## Computed band gaps of crystals with the spinel structure

Calculations with r2SCAN in VASP supplied the band gaps shown here for 8 crystals with the spinel structure. Structures used here were relaxed beforehand with PBEsol. The mean atomic mass needs no calculation beyond the formula itself.

| crystal | mean atomic mass (u) | band gap (eV) |
|---|---|---|
| Mg2SiO4 | 20.1 | 5.77 |
| Mg2GeO4 | 26.5 | 4.05 |
| MgGa2O4 | 32.5 | 4.04 |
| Mg2SnO4 | 33.0 | 2.68 |
| Y2CdSe4 | 86.6 | 1.06 |
| V2HgS4 | 61.5 | 0.00 |
| V2CuS4 | 42.0 | 0.00 |
| FeNi2S4 | 43.1 | 0.00 |

Along the series Mg2SiO4 5.77 eV, Mg2GeO4 4.05 eV, Mg2SnO4 2.68 eV, only one element changes, moving down its group, and the band gap falls at each step. Across the table, band gap mostly falls as mean atomic mass increases, so a higher mean atomic mass tends to mean a smaller band gap.

For Y2CdSe4 (mean atomic mass 86.6 u, band gap 1.06 eV) and V2CuS4 (mean atomic mass 42.0 u, band gap 0.00 eV), the tendency fails: the higher mean atomic mass belongs to Y2CdSe4, yet its band gap is larger. Crystals that contain oxygen, 4 in all, reach a mean band gap of 4.13 eV. The remaining ones come to 0.27 eV.